The table lists 10 aluminium-doped crystals together with their gap between filled and empty levels and substitution energy. All values were calculated with PBE+D3(BJ) in GPAW.

```
crystal,crystal structure,defect,gap between filled and empty levels (eV),substitution energy (eV)
GaIn3Se2S2,P3m1,"Al-doped, −3% biaxial strain in the (0001) plane, cell of 32 atoms",1.23,-0.22
Ga3InSe3S,P3m1,"Al-doped, cell of 32 atoms",0.79,-0.62
GaInSe2,P3m1,"Al-doped, cell of 32 atoms",0.39,-0.21
In4TeSe2S,P3m1,"Al-doped, cell of 32 atoms",0.31,-0.26
GaIn3Te2Se2,P3m1,"Al-doped, cell of 32 atoms",0.25,-0.22
CdCl2,R-3m,"Al-doped, cell of 36 atoms",0.00,0.55
ZrHfS4,P-3m1,"Al-doped, cell of 24 atoms",0.00,3.15
SnS2,CdI2 type,"Al-doped, −1.2% biaxial strain in the (0001) plane, cell of 27 atoms",0.00,-0.46
HfSn3SeS7,Pm,"Al-doped, cell of 24 atoms",0.00,-0.75
PtSeS,P3m1,"Al-doped, cell of 24 atoms",0.00,-0.90
```

Knowing the substitution energy of a crystal here tells us little about its gap between filled and empty levels. The two are not clearly related. Of the crystals in the table, 4 contain gallium. These have a mean gap between filled and empty levels of 0.67 eV. The other crystals have a mean of 0.05 eV. The defects have no charge. When atoms are added or removed, they are exchanged with the pure elements, and the energies are given on that basis.